### Computed band gaps for crystals that contain zinc

The table below lists the band gaps of 11 crystals that contain zinc, which I calculated with PBE0 in VASP. I took the geometries from a prior relaxation with LDA. The mean atomic mass follows from the formula alone and is not a result of the calculations.

```
crystal            band gap (eV)  mean atomic mass (u)
ZnCdTe2 (P-4m2)             2.62                 108.2
Na2Zn3Te4 (P-43m)           2.74                  83.6
ZnHgS2 (P3m1)               1.54                  82.5
Zn3TeS2 (P3m1)              2.06                  64.6
ZnGeP2 (I-42d)              2.52                  50.0
Zn2SiGeP4 (I-4)             2.52                  44.4
MgZn2S3 (P3m1)              4.45                  41.9
Mg3Zn5O8 (Pm)               4.07                  33.0
Mg3ZnO4 (Pm-3m)             5.13                  25.3
Mg3ZnO4 (R-3m)              6.18                  25.3
Mg3ZnO4 (P4/mmm)            5.44                  25.3
```

Looking at the mean atomic masses and band gaps together, a higher mean atomic mass is mostly accompanied by a smaller band gap. This does not hold for ZnCdTe2 and Zn3TeS2. Although the mean atomic mass of ZnCdTe2 is higher (108.2 u compared with 64.6 u), its band gap of 2.62 eV is larger than the 2.06 eV of Zn3TeS2. Of the crystals in the table, Mg3ZnO4 (R-3m) has the largest band gap (6.18 eV) and ZnHgS2 the smallest (1.54 eV).